## Data set of crystals of space group I-4: elastic constant C13, volume per atom and elastic constant C33

Here you will find 9 crystals of space group I-4, each with its elastic constant C13, volume per atom and elastic constant C33. None of these values are measured. They come from LDA calculations run in VASP 6.6.1.

| crystal | C13 (GPa) | volume per atom (Å³) | C33 (GPa) |
|---|---|---|---|
| Mg2SiSnN4 | 139.4 | 11.936 | 198.27 |
| InPS4 | 26.0 | 22.633 | 40.03 |
| BiPS4 | 30.5 | 22.638 | 34.27 |
| TiSnS4 | 21.6 | 23.575 | 47.11 |
| YInAg2S4 | 65.5 | 23.968 | 87.22 |
| Ga4Sb2AsP | 48.8 | 24.029 | 104.61 |
| Al4Sb2AsP | 51.9 | 24.727 | 99.38 |
| YInAg2Se4 | 56.0 | 27.372 | 73.36 |
| In4Sb2AsP | 43.6 | 29.660 | 76.22 |

We see no clear connection between the elastic constant C33 and the volume per atom of these crystals. The largest volume per atom here is that of In4Sb2AsP, 29.660 Å³, and the smallest is that of Mg2SiSnN4, 11.936 Å³.